# A table of mean nearest-neighbour distance and shear modulus for crystals that contain silicon

The values in the table below are the mean nearest-neighbour distance and shear modulus of 13 crystals that contain silicon, calculated with MACE-MPA-0 using MACE. The mean atomic mass in the table is not a result of the calculations but follows directly from the formula.

```
crystal         structure  mean nearest-neighbour distance (Å)  mean atomic mass (u)  shear modulus (GPa)
CoNiW8Si2            P422                                2.472                   137                  121
PtSi          zinc blende                                2.340                   112                    8
Zr3Ta3Mo2Si4         Amm2                                2.633                    93                   95
PdRuSi2            Pmn2_1                                2.422                    66                   83
ZrHfSi4              Amm2                                2.572                    64                  106
Zr3MoSi4               Pm                                2.556                    60                   95
Ga4SiGeS2             I-4                                2.406                    55                   25
V12Ga3Si             Fm-3                                2.383                    53                   38
TiNiSiGe               Pm                                2.419                    52                   47
Fe3Si          Cu3Au type                                2.515                    49                   58
Si7Ge3                R3m                                2.383                    41                   47
CoNi4Si10            R-3m                                2.335                    38                   56
K2Si2O5            I4_1/a                                1.837                    24                   26
```

The shear modulus ranges from 8 GPa for PtSi up to 121 GPa for CoNiW8Si2. The shear modulus and the mean nearest-neighbour distance broadly go together here, so that a higher shear modulus usually comes with a larger mean nearest-neighbour distance. Not every pair fits, though. CoNi4Si10 has a shear modulus of 56 GPa and Ga4SiGeS2 one of 25 GPa, so CoNi4Si10 is the one with the higher shear modulus, and still its mean nearest-neighbour distance of 2.335 Å is smaller than the 2.406 Å of Ga4SiGeS2. The mean shear modulus is 99 GPa for the 3 crystals that contain zirconium and 51 GPa for all the others.